Calculated effective electron mass and minimum direct gap of crystals of four elements

We look at the effective electron mass and minimum direct gap of 8 crystals of four elements. The numbers are calculated, not measured. The method is HLE17, and the program is VASP. The crystal structures were relaxed beforehand with HSE06. The column for mean atomic mass comes from the chemical formula alone.

| crystal | structure | electron mass (mₑ) | minimum direct gap (eV) | mean atomic mass (u) |
|---|---|---|---|---|
| Al2Cu2SeS3 | C2 | 0.264 | 2.57 | 45 |
| AlGaCu2Se4 | I-4 | 0.171 | 1.34 | 67 |
| Al2Au2SeS3 | C2 | 0.310 | 2.26 | 78 |
| AlCdSbSe | R3m | 0.128 | 1.17 | 85 |
| Mg2ZnCdTe4 | Cm | 0.194 | 2.12 | 92 |
| GaCdSbSe | R3m | 0.039 | 0.43 | 96 |
| AlGaAu2Se4 | I-4 | 0.082 | 0.53 | 101 |
| SrAgBiSe3 | P2_1/m | 0.324 | 1.38 | 107 |

Crystals with a larger effective electron mass mostly have a larger minimum direct gap as well. This is a tendency, not a strict rule. An exception appears with SrAgBiSe3 and Al2Cu2SeS3. Of the two, SrAgBiSe3 has the larger effective electron mass: 0.324 mₑ versus 0.264 mₑ. Its minimum direct gap, however, is smaller: 1.38 eV versus 2.57 eV.

Split the table into two groups. The 3 crystals that contain gallium average 0.77 eV in minimum direct gap. The rest average 1.90 eV. Of all crystals in the table, Al2Cu2SeS3 has the largest minimum direct gap, at 2.57 eV. The smallest minimum direct gap belongs to GaCdSbSe, at 0.43 eV. Keep one limit in mind. Such calculations cannot show that every crystal here can be made. Some have only been described on paper.